Results for films with (100) faces: ionisation energy, minimum direct gap and electron affinity

The following table gives the ionisation energy, minimum direct gap and electron affinity of 14 films with (100) faces, as calculated in GPAW 26.7.0 with HSE06@PBE. Before these calculations, the structures were relaxed with PBE.

| crystal | crystal structure | film | ionisation energy (eV) | minimum direct gap (eV) | electron affinity (eV) |
|---|---|---|---|---|---|
| GeO2(100) | Pbcn | 6.6 Å | 9.8 | 3.63 | 6.291 |
| ZnSnO3(100) | C2/m | 6.3 Å | 7.6 | 2.21 | 5.410 |
| AlIn2As3(100) | I-4m2 | 6.4 Å | 5.4 | 1.42 | 4.423 |
| InAlN2(100) | Pna2_1 | 5.8 Å | 6.2 | 2.44 | 3.940 |
| Cd2HgTe3(100) | I-4m2 | 7.1 Å | 5.6 | 1.76 | 3.830 |
| GaIn2P3(100) | I-4m2 | 4.1 Å | 5.8 | 2.24 | 3.562 |
| GaAlN2(100) | Pmn2_1 | 9.5 Å | 6.8 | 3.59 | 3.175 |
| Si3Ge2(100) | C2/m | 5.7 Å, H-capped | 5.3 | 2.30 | 3.023 |
| ZrO2(100) | P4_2/mnm | 9.8 Å | 8.8 | 5.88 | 2.901 |
| SrAgSeF(100) | P4/nmm | 10.5 Å | 4.5 | 1.56 | 2.900 |
| YTaO4(100) | I-4m2 | 8.0 Å | 7.8 | 5.83 | 2.385 |
| ZrSiO4(100) | I-4m2 | 5.6 Å | 7.1 | 5.21 | 2.155 |
| BaSrF4(100) | Pmn2_1 | 4.0 Å | 9.6 | 8.38 | 1.174 |
| NaLiC2(100) | Imm2 | 4.1 Å | 5.6 | 5.02 | 0.782 |

- The ionisation energy and the minimum direct gap mostly move in the same direction. A crystal with a higher ionisation energy usually also has a larger minimum direct gap.
- Compare ZnSnO3(100) and NaLiC2(100): the ionisation energy is higher for ZnSnO3(100) (7.6 eV as opposed to 5.6 eV), yet the minimum direct gap of ZnSnO3(100) is smaller, at 2.21 eV against 5.02 eV.
- Of the crystals in the table, GeO2(100) has the highest ionisation energy, at 9.8 eV, and SrAgSeF(100) has the lowest, at 4.5 eV.